**Crystals of space group Pmm2 that contain bismuth: density, maximum zone-centre phonon frequency without LO shift and formation energy**

For 20 crystals of space group Pmm2 that contain bismuth, the density, maximum zone-centre phonon frequency without LO shift and formation energy were calculated with PET-MAD-S 1.6, using UPET 0.3.1. The results are given in the following table.

| crystal | density (g/cm³) | max. phonon at Γ, no LO shift (cm⁻¹) | formation energy (eV/atom) |
|---|---|---|---|
| AlAg6Bi | 9.8 | 201.2 | 0.06 |
| KYPt2Bi2 | 9.7 | 207.1 | −0.54 |
| AlGaBiP | 5.4 | 381.1 | −0.20 |
| GaIn5BiP5 | 5.3 | 338.1 | −0.30 |
| Ag5Bi3Sb4 | 9.1 | 140.7 | 0.18 |
| AlInBiAs | 5.9 | 313.3 | −0.21 |
| GaIn3BiP3 | 5.6 | 329.2 | −0.25 |
| GaBiAsP | 5.8 | 291.3 | 0.06 |
| Ag6SnBi | 10.3 | 140.8 | 0.06 |
| InAg6Bi | 10.3 | 141.6 | 0.03 |
| AlGaBiN | 6.8 | 742.8 | −0.13 |
| AlInBiP | 5.6 | 361.4 | −0.19 |
| InCu6Bi | 9.8 | 207.6 | 0.10 |
| AlGa3Bi3P | 6.4 | 345.6 | −0.09 |
| Ga2In2Bi3P | 6.7 | 295.4 | −0.09 |
| TaNb3Bi4 | 11.7 | 227.7 | 0.27 |
| Al2In2Bi3P | 6.2 | 371.1 | −0.11 |
| CuAg5Bi2 | 10.6 | 143.3 | 0.13 |
| AlGaBiSb | 5.8 | 311.5 | −0.12 |
| Pb11Bi | 11.0 | 65.1 | 0.03 |

As a tendency, the crystals whose density is higher also show a higher formation energy. An exception is found in KYPt2Bi2 and GaBiAsP: the density of KYPt2Bi2 is higher (9.7 g/cm³ against 5.8 g/cm³), but its formation energy of −0.54 eV/atom is lower than the 0.06 eV/atom of GaBiAsP.